**Films with (10-10) faces and their mean nearest-neighbour distance and work function**

This table collects calculated mean nearest-neighbour distance and work function for 14 films with (10-10) faces, obtained with r2SCAN as implemented in VASP.

```
crystal          crystal structure    film  mean nearest-neighbour distance (Å)  work function (eV)
ZrV2N3(10-10)                P-3m1   5.2 Å                                 1.90                 4.6
InAgO2(10-10)                 R-3m   5.7 Å                                 2.04                 5.6
NiRuSi(10-10)                P-62m  17.3 Å                                 2.40                 5.0
Pt2Si(10-10)                 P-62m  22.5 Å                                 2.40                 5.2
NiSe(10-10)              NiAs type  12.6 Å                                 2.45                 5.2
AlP(10-10)               NiAs type  18.6 Å                                 2.49                 6.0
Ta2NbP3(10-10)               P-62m   4.9 Å                                 2.50                 4.4
Mg2Cu3Si(10-10)           P6_3/mmc  12.9 Å                                 2.53                 4.0
PdIr5(10-10)                 P-3m1   7.0 Å                                 2.63                 5.2
RhPb(10-10)                 P6/mmm   8.2 Å                                 2.73                 4.0
YGaPt(10-10)                 P-62m  18.9 Å                                 2.74                 3.3
SrAg4Sb2(10-10)               R-3m   5.4 Å                                 2.83                 4.0
CaCdPb(10-10)                P-62m  20.0 Å                                 3.09                 3.2
Sr(10-10)                      hcp   3.6 Å                                 4.24                 2.6
```

- There is a tendency for the mean nearest-neighbour distance to be smaller where the work function is larger.
- For AlP(10-10) and ZrV2N3(10-10), the tendency is reversed. Although AlP(10-10) has the larger work function (6.0 eV against 4.6 eV), its mean nearest-neighbour distance of 2.49 Å is larger than that of ZrV2N3(10-10), 1.90 Å.
- For work function, the extremes are AlP(10-10) with 6.0 eV and Sr(10-10) with 2.6 eV.